# Volume per atom, density and maximum zone-centre phonon frequency without LO shift for a set of crystals that contain strontium

Below are volume per atom, density and maximum zone-centre phonon frequency without LO shift for 9 crystals that contain strontium, as obtained from calculations with SevenNet-0+D3(BJ) in SevenNet. Mean atomic masses are derived from the formulas, not from the calculations.

```
crystal               volume per atom (Å³)  density (g/cm³)  mean atomic mass (u)  max. phonon at Γ, no LO shift (cm⁻¹)
Sr2ZrPbO6 (Pmm2)                     15.08            6.271                  57.0                                   725
SrTaSbO6 (F-43m)                     13.74            6.529                  54.0                                   911
Sr2Cl2O (Cmmm)                       23.65            3.680                  52.4                                   402
SrO (rock salt)                      17.20            5.002                  51.8                                   212
BaSrZr2O6 (Fm-3m)                    14.86            5.623                  50.3                                   824
Sr2ZrTiO6 (Amm2)                     13.54            5.031                  41.0                                   762
BaSr2MgSi2O8 (P-3m1)                 13.23            4.672                  37.2                                   989
SrSc2ZrO6 (P4/mmm)                   12.69            4.773                  36.5                                   816
SrTiAl2O6 (R32)                      10.15            4.670                  28.5                                   849
```

BaSr2MgSi2O8 has the highest maximum zone-centre phonon frequency without LO shift, at 989 cm⁻¹. SrO has the lowest, at 212 cm⁻¹. The data show a tendency for volume per atom to decrease as maximum zone-centre phonon frequency without LO shift increases: entries with a higher maximum zone-centre phonon frequency without LO shift mostly have a smaller volume per atom. The tendency does not hold for SrTaSbO6 compared with SrSc2ZrO6. With maximum zone-centre phonon frequency without LO shift values of 911 cm⁻¹ and 816 cm⁻¹, their volumes per atom are 13.74 Å³ and 12.69 Å³, so the volume per atom of SrTaSbO6 is larger.

Whether each of these crystals can actually be made is not established by calculations of this kind, and some are known only on paper.